Density of states near the Fermi level and defect formation energy of point defects in crystals that contain cobalt

Below are the density of states near the Fermi level and defect formation energy of 6 point defects in crystals that contain cobalt, all calculated in GPAW 26.7.0 at the PBE level.

```
crystal   crystal structure                                                                          defect  DOS within 0.4 eV of the Fermi level (states/eV per atom)  defect formation energy (eV)
CoNiCu4                R-3m                                             Ni-on-Co antisite, cell of 24 atoms                                                       0.99                        -0.709
Al5Co                  P2/m      Al-on-Co antisite, +2% biaxial strain in the (001) plane, cell of 24 atoms                                                       0.41                         0.996
CoNi3Si8               Cmmm                               Si-on-Ni antisite (site 1 of 2), cell of 24 atoms                                                       0.28                         3.100
NbAlCo2              P4/mmm                                             Al-on-Co antisite, cell of 32 atoms                                                       0.72                         0.417
CoSi2                I4/mmm      Co interstitial, −1.2% biaxial strain in the (001) plane, cell of 25 atoms                                                       0.35                         1.179
CoAuSi4                C2/m  Si-on-Au antisite, −0.8% biaxial strain in the (10-10) plane, cell of 24 atoms                                                       0.33                         0.275
```

Crystals with a higher defect formation energy mostly have a lower density of states near the Fermi level. The Al-on-Co antisite in Al5Co goes against this: its defect formation energy is higher than that of the Si-on-Au antisite in CoAuSi4 (0.996 eV against 0.275 eV), yet its density of states near the Fermi level is higher (0.41 states/eV per atom against 0.33 states/eV per atom). The Si-on-Ni antisite in CoNi3Si8 has the highest defect formation energy in the table, 3.100 eV, and the Ni-on-Co antisite in CoNiCu4 the lowest, -0.709 eV. The 3 crystals that contain silicon have a mean defect formation energy of 1.518 eV, the others one of 0.235 eV.